## Crystals with the hcp structure and their calculated lattice parameter c and shear modulus

For 10 crystals with the hcp structure, the lattice parameter c and shear modulus were calculated with PBE, using CP2K 2026.2, and are collected in the table that follows.

| crystal | c (Å) | shear modulus (GPa) |
|---|---|---|
| Os | 4.3419 | 272 |
| Fe | 3.8996 | 187 |
| Re | 4.4725 | 178 |
| Ir | 4.4432 | 153 |
| Tc | 4.4197 | 137 |
| Hf | 5.0750 | 58 |
| Sc | 5.1668 | 30 |
| Au | 4.8869 | 26 |
| Y | 5.7071 | 26 |
| Al | 4.7056 | 20 |

The shear modulus and the lattice parameter c tend to move in opposite directions: where the shear modulus is higher, the lattice parameter c is mostly smaller. The tendency does not hold in every case. Compare Sc and Al: the former has the higher shear modulus (30 GPa against 20 GPa), but its lattice parameter c is larger (5.1668 Å against 4.7056 Å). Among these crystals, Os has the highest shear modulus and Al the lowest.